The table lists the outward shift of the neighbours, maximum shift of a host atom and defect formation energy of 8 point defects in crystals that contain phosphorus, as calculated at the SevenNet-l3i5 level with SevenNet 0.13.0.

```
crystal	crystal structure	defect	mean outward shift of neighbours (Å)	max. shift of a host atom (Å)	defect formation energy (eV)
AlInAsP	Cc	As-on-P antisite, cell of 32 atoms	0.067	0.08	0.191
MnFeP2	Pmn2_1	Mn vacancy, cell of 31 atoms	-0.038	0.10	1.347
Li4Fe3MoP4	Amm2	Li vacancy (next to 3 Fe, 4 Li, 1 Mo and 5 P), cell of 23 atoms	-0.018	0.15	1.315
ZnSnP2	P-4m2	P-on-Zn antisite, cell of 32 atoms	-0.187	0.21	1.494
AlP	wurtzite	Al vacancy, cell of 47 atoms	-0.232	0.24	2.459
LuPO4	I4_1/amd	P-on-Lu antisite, cell of 36 atoms	0.020	0.30	9.445
Al7As6P	R3m	As vacancy (site 4 of 6), cell of 41 atoms	-0.321	0.36	3.625
AlGaPN	P3m1	P vacancy, cell of 35 atoms	-0.300	0.37	1.737
```

The outward shift of the neighbours ranges from −0.321 Å for the As vacancy in Al7As6P to 0.067 Å for the As-on-P antisite in AlInAsP. Where the maximum shift of a host atom is larger, the outward shift of the neighbours is mostly smaller.

Not every pair fits. For the P-on-Lu antisite in LuPO4 the maximum shift of a host atom is 0.30 Å and the outward shift of the neighbours is 0.020 Å. For the Mn vacancy in MnFeP2 they are 0.10 Å and −0.038 Å. The outward shift of the neighbours of the P-on-Lu antisite in LuPO4 is larger, although its maximum shift of a host atom is larger. The mean outward shift of the neighbours is −0.197 Å for the 4 crystals that contain aluminium and −0.056 Å for those that do not. Neutral defects are considered, with energies referred to exchange of atoms with the pure elements.